**Computed formation energy, transverse speed of sound, Young's modulus and Poisson's ratio for a set of crystals of space group Pmm2**

For 13 crystals of space group Pmm2, the formation energy, transverse speed of sound, Young's modulus and Poisson's ratio were calculated with MACE-MPA-0, using MACE 0.3.16. The results are given in the table below. Calculations of this kind do not show whether all of these crystals can be made, and some of them exist only on paper.

```
crystal        formation energy (eV/atom)  transverse speed of sound (km/s)  Young's modulus (GPa)  Poisson's ratio
NbPt2Mo                             -0.48                               2.5                 256.92             0.33
Hf2SeN                              -1.08                               2.3                 170.04             0.32
Zr2Pt2SiGe3                         -0.63                               2.3                 141.15             0.32
Ni2AgSn                              0.01                               1.9                  89.93             0.37
CaZnCu4O6                           -1.20                               2.3                  78.84             0.33
LaCeAu2Bi2Sb2                       -0.67                               1.6                  70.97             0.30
Ti3NbO8                             -3.05                               3.0                  70.03             0.38
GaIn3As4                            -0.26                               2.1                  59.05             0.32
CuAu2Pd3Sn2                         -0.27                               1.3                  57.35             0.42
Cu6Ag6Sn3Sb                          0.07                               1.4                  50.87             0.39
Ba10Al10InPb                        -0.31                               2.0                  43.60             0.25
MgZnHg2Se4                          -0.58                               1.6                  41.79             0.34
La6LuSc                              0.05                               1.4                  34.27             0.32
```

At the upper end of the Poisson's ratio values is CuAu2Pd3Sn2, with 0.42. At the lower end is Ba10Al10InPb, with 0.25. In this table, the Poisson's ratio and the transverse speed of sound show no clear relation to each other. Of the crystals in the table, 3 contain tin. Their mean Poisson's ratio is 0.39, while the remaining crystals average 0.32.